# Surface energy and minimum direct gap for a set of films that contain sulfur

For 8 films that contain sulfur, the table gives the surface energy and minimum direct gap as calculated with PBEsol. The calculations were run in Quantum ESPRESSO.

| crystal | crystal structure | film | surface energy (J/m²) | minimum direct gap (eV) |
|---|---|---|---|---|
| Ge4SnTe2S3(11-20) | R3m | 4.0 Å | 0.23 | 1.05 |
| Hg5SeS4(100) | I-4m2 | 4.2 Å | 0.18 | 1.10 |
| GaInS3(10-10) | R32 | 7.3 Å | 0.13 | 1.45 |
| Zn5TeSe3S(010) | Imm2 | 6.0 Å | 0.43 | 1.51 |
| Mg3TeSeS(11-20) | P3m1 | 10.6 Å | 0.40 | 2.12 |
| MgCdSeS(11-20) | P3m1 | 8.3 Å | 0.42 | 2.29 |
| ZnS(110) | zinc blende | 11.4 Å | 0.53 | 2.34 |
| PbSO3(010) | P2_1/m | 8.0 Å | 0.43 | 2.59 |

Looking down the columns, the crystals with the higher surface energy usually also have the larger minimum direct gap. Compare Ge4SnTe2S3(11-20) and GaInS3(10-10): the surface energy is higher for Ge4SnTe2S3(11-20) (0.23 J/m², against 0.13 J/m²), but the minimum direct gap is smaller (1.05 eV, against 1.45 eV).